The numbers below are calculated, not measured. They give net spin moment per atom, degree of spin polarisation near the Fermi level and density of states near the Fermi level for 15 crystals that contain chromium, from LDA runs in VASP. The structures were relaxed first, with PBE. These calculations used them as they were.

\begin{tabular}{lrrr}
\hline
crystal & net moment per atom (μB) & degree of spin polarisation (\%) & DOS within 0.2 eV of the Fermi level (states/eV per atom) \\
\hline
TiCrPb2O6 (P4/mmm) & 0.2 & 95 & 0.323 \\
LaCrGe3 (P6\_3/mmc) & 0.2 & 49 & 0.392 \\
TiCrS3 (R3c) & 0.4 & 81 & 0.427 \\
TiCrSe3 (R3c) & 0.4 & 34 & 0.634 \\
Nb3Cr2N5 (C2/m) & 0.5 & 21 & 0.572 \\
NbCrO4 (Cmmm) & 0.5 & 81 & 0.223 \\
CrCuF4 (Cmmm) & 0.5 & 97 & 0.352 \\
TiCrN2 (P4/mmm) & 0.6 & 21 & 0.541 \\
CrSb2 (I4/mcm) & 0.6 & 24 & 0.659 \\
HfCrN2 (P4/mmm) & 0.7 & 14 & 0.369 \\
CrSi (P6\_3/mmc) & 0.8 & 26 & 1.012 \\
CrFeTe2 (Imm2) & 1.4 & 29 & 0.979 \\
MnCrS2 (Imm2) & 1.7 & 6 & 0.860 \\
MnCrSe2 (Imm2) & 1.9 & 6 & 0.677 \\
MnCrTe2 (R3m) & 2.2 & 20 & 0.874 \\
\hline
\end{tabular}

NbCrO4 has the lowest density of states near the Fermi level here, 0.223 states/eV per atom. At the other end is CrSi, with 1.012 states/eV per atom. There is a rough trend. A higher density of states near the Fermi level mostly comes with a larger net spin moment per atom. TiCrSe3 and HfCrN2 go against this. TiCrSe3 has the higher density of states near the Fermi level of the two (0.634 states/eV per atom against 0.369 states/eV per atom), but its net spin moment per atom is smaller: 0.4 μB against 0.7 μB. Likewise for LaCrGe3 and NbCrO4. For LaCrGe3 the density of states near the Fermi level is 0.392 states/eV per atom, for NbCrO4 it is 0.223 states/eV per atom. So LaCrGe3 has the higher density of states near the Fermi level. But the net spin moment per atom of LaCrGe3 (0.2 μB) is smaller than that of NbCrO4 (0.5 μB).